# On the distance to the site's neighbours and change in volume per atom of point defects in crystals that contain oxygen

Here I collect 7 point defects in crystals that contain oxygen together with their distance to the site's neighbours and change in volume per atom. All values come from my own SevenNet-l3i5 calculations in SevenNet.

```
crystal,crystal structure,defect,mean distance to neighbours (Å),change in volume (%)
MgZnO2,R-3m,"Cl-doped, −3% biaxial strain in the (0001) plane, cell of 28 atoms",2.33,3.63
ZnCO3,R-3c,"Na-doped, cell of 40 atoms",2.33,2.21
Li2O,Pnma,"Cd-doped, cell of 48 atoms",2.29,5.08
SrPd3O4,Pm-3n,"F-doped, cell of 32 atoms",2.23,1.00
CaTa4O11,P6_322,"Zr-doped, cell of 32 atoms",2.11,2.26
TiSi2O6,C222,"Sn-doped, cell of 36 atoms",1.94,0.71
SrWO4,I4_1/amd,12.5% V,1.75,-0.90
```

Broadly, I see distance to the site's neighbours and change in volume per atom rising and falling together here, in the sense that a larger distance to the site's neighbours tends to come with a larger change in volume per atom. Compare Na-doped ZnCO3 and Cd-doped Li2O. The distance to the site's neighbours is 2.33 Å for Na-doped ZnCO3 and 2.29 Å for Cd-doped Li2O, the change in volume per atom 2.21 % and 5.08 %. Here the crystal with the larger distance to the site's neighbours has the smaller change in volume per atom, contrary to the trend. At one end of the range in change in volume per atom stands Cd-doped Li2O with 5.08 %, at the other SrWO4 with 12.5% V with -0.90 %.